# Outward shift of the neighbours, maximum shift of a host atom and density of states near the Fermi level for a set of point defects in crystals that contain copper

For 9 point defects in crystals that contain copper, we calculated the outward shift of the neighbours, maximum shift of a host atom and density of states near the Fermi level with PBEsol, using VASP, and collect the results in the following table.

<table>
<tr><th>crystal</th><th>crystal structure</th><th>defect</th><th>mean outward shift of neighbours (Å)</th><th>max. shift of a host atom (Å)</th><th>DOS within 0.4 eV of the Fermi level (states/eV per atom)</th></tr>
<tr><td>LuCu5</td><td>I-4m2</td><td>Lu-on-Cu antisite (6-fold site), −2% biaxial strain in the (001) plane, cell of 24 atoms</td><td>0.099</td><td>0.19</td><td>0.40</td></tr>
<tr><td>CuO</td><td>P4_2/mmc</td><td>Cu vacancy, +1.5% biaxial strain in the (001) plane, cell of 31 atoms</td><td>0.215</td><td>0.22</td><td>0.53</td></tr>
<tr><td>Al2Cu</td><td>CdI2 type</td><td>Cu-on-Al antisite, cell of 27 atoms</td><td>-0.037</td><td>0.05</td><td>0.29</td></tr>
<tr><td>NaCu4S4</td><td>P-3m1</td><td>S-on-Cu antisite (3-fold site), cell of 36 atoms</td><td>0.187</td><td>0.20</td><td>0.24</td></tr>
<tr><td>Cu6SeS5</td><td>P3m1</td><td>Cu vacancy (site 1 of 6), cell of 35 atoms</td><td>0.024</td><td>0.23</td><td>0.36</td></tr>
<tr><td>Al4CuAu</td><td>I422</td><td>Cu-on-Au antisite, cell of 24 atoms</td><td>-0.074</td><td>0.08</td><td>0.34</td></tr>
<tr><td>LiBeCuIr</td><td>F-43m</td><td>Be-on-Ir antisite, cell of 32 atoms</td><td>0.011</td><td>0.09</td><td>0.25</td></tr>
<tr><td>Ba2LaTlCu2O7</td><td>Pmm2</td><td>Cu vacancy, cell of 25 atoms</td><td>0.130</td><td>0.19</td><td>0.32</td></tr>
<tr><td>Al3CuPt</td><td>P3m1</td><td>Al-on-Cu antisite, cell of 30 atoms</td><td>0.058</td><td>0.14</td><td>0.25</td></tr>
</table>

The largest outward shift of the neighbours in the table belongs to the Cu vacancy in CuO, with 0.215 Å, and the smallest outward shift of the neighbours to the Cu-on-Au antisite in Al4CuAu, with -0.074 Å. In most cases, a larger maximum shift of a host atom goes together with a larger outward shift of the neighbours. The Cu vacancy in Cu6SeS5 is an exception to this trend: its maximum shift of a host atom is larger than that of the Cu vacancy in Ba2LaTlCu2O7 (0.23 Å against 0.19 Å), yet its outward shift of the neighbours is smaller (0.024 Å against 0.130 Å). The mean outward shift of the neighbours is -0.018 Å for the 3 crystals that contain aluminium and 0.111 Å for all other entries.